### Calculated values: substitution energy, maximum gap near the Fermi level and change in volume per atom of titanium-doped crystals that contain nitrogen

The following table gives calculated substitution energy, maximum gap near the Fermi level and change in volume per atom for 6 titanium-doped crystals that contain nitrogen. The calculations used PBEsol as implemented in the unnamed plane-wave code.

\begin{tabular}{lrrrrr}
\hline
crystal & crystal structure & defect & substitution energy (eV) & max. gap near the Fermi level (eV) & change in volume (\%) \\
\hline
Y3Al2GaIn2N8 & Cm & Ti-doped, cell of 32 atoms & -0.071 & 0.981 & -3.136 \\
YSc4InN6 & Cm & Ti-doped, cell of 24 atoms & 0.665 & 0.489 & -1.615 \\
BaHfN2 & P4/nmm & Ti-doped, cell of 32 atoms & 0.239 & 0.998 & -1.418 \\
Hf3N4 & I-43d & Ti-doped, cell of 28 atoms & 0.906 & 0.806 & -1.174 \\
ScInN2 & R-3m & Ti-doped, +1.6\% biaxial strain in the (0001) plane, cell of 28 atoms & -2.845 & 1.296 & -0.857 \\
Sc2GaInN4 & P2\_1/m & Ti-doped, cell of 32 atoms & -3.051 & 1.116 & -0.201 \\
\hline
\end{tabular}

A larger maximum gap near the Fermi level tends to go with a lower substitution energy, although not in every case. Take Ti-doped BaHfN2 and Ti-doped Y3Al2GaIn2N8. The maximum gap near the Fermi level of Ti-doped BaHfN2 is larger, 0.998 eV against 0.981 eV, but its substitution energy, 0.239 eV, is higher than that of Ti-doped Y3Al2GaIn2N8, −0.071 eV.

Defect energies are stated for neutral defects, with atoms exchanged against the pure elements.